# Crystals of space group Pmm2: calculated mean nearest-neighbour distance, Fermi velocity and density

For 8 crystals of space group Pmm2, the mean nearest-neighbour distance, Fermi velocity and density were calculated with PBEsol, using VASP 6.6.1. The results are given in the following table.

| crystal | mean nearest-neighbour distance (Å) | mean Fermi velocity (×10⁵ m/s) | density (g/cm³) |
|---|---|---|---|
| Ag3Bi | 2.9155 | 10.03 | 11.078 |
| PdPtTeSe | 2.4882 | 3.95 | 8.872 |
| Cu2AgRh | 2.6080 | 3.74 | 10.430 |
| MgNbPBr | 2.4353 | 3.48 | 3.936 |
| LuZrTaV | 2.8645 | 3.15 | 10.608 |
| TiTlSeO | 2.3027 | 3.07 | 6.500 |
| CoAg3 | 2.7292 | 2.62 | 10.432 |
| Co2AgIr | 2.5440 | 2.47 | 13.151 |

On the whole, the mean nearest-neighbour distance increased with the density, so that crystals with a higher density mostly had a larger mean nearest-neighbour distance. An exception to this tendency was Co2AgIr: its density was higher than that of LuZrTaV (13.151 g/cm³ against 10.608 g/cm³), yet its mean nearest-neighbour distance was smaller (2.5440 Å against 2.8645 Å). The mean nearest-neighbour distance was largest for Ag3Bi, at 2.9155 Å, and smallest for TiTlSeO, at 2.3027 Å.